This table collects the distance to the site's neighbours and change in volume per atom of 15 point defects in crystals that contain cobalt. Each value was calculated in SevenNet 0.13.0 with SevenNet-0.

```
crystal   crystal structure                                           defect  mean distance to neighbours (Å)  change in volume (%)
CoPtO2                 R-3m                        P-doped, cell of 28 atoms                            2.163                   3.8
CoPtSi4              P4/mmm                       Zn-doped, cell of 24 atoms                            2.563                   3.5
CoSi2              fluorite                       Pd-doped, cell of 24 atoms                            2.480                   3.2
Fe3Co2Ni             P4/mmm  16.7% Cu, −3% biaxial strain in the (001) plane                            2.482                   1.5
Co3O4                 Fd-3m                       Fe-doped, cell of 28 atoms                            1.908                   0.7
ThCo2Si2             I4/mmm                       As-doped, cell of 25 atoms                            2.443                   0.7
CoNiCu2               I-4m2                                           20% Fe                            2.533                   0.5
Ta4Co2N               Fd-3m                       Cu-doped, cell of 28 atoms                            2.741                   0.4
Ti2Al3Co               P4mm                                         8.33% Zn                            2.883                   0.3
Co9Cu5                 P3m1                                          3.7% Fe                            2.533                   0.2
Co2Cu                 P-3m1                                         4.17% Fe                            2.546                   0.1
VCoNiSi3                R3m                       Mn-doped, cell of 24 atoms                            2.447                  -0.2
Al2GaCo2               P3m1                       Si-doped, cell of 30 atoms                            2.354                  -0.9
CoNiRu2                Pmmm                                           25% Fe                            2.552                  -3.0
FeCo              CsCl type                       Cr-doped, cell of 32 atoms                            2.420                  -4.5
```

The values in the table reveal no clear connection between distance to the site's neighbours and change in volume per atom. Zn-doped CoPtSi4 and CoNiRu2 with 25% Fe have nearly the same distance to the site's neighbours, 2.563 Å and 2.552 Å, but clearly different values of change in volume per atom, 3.5 % and -3.0 %. Among these crystals, Ti2Al3Co with 8.33% Zn has the largest distance to the site's neighbours, at 2.883 Å, and Fe-doped Co3O4 the smallest, at 1.908 Å.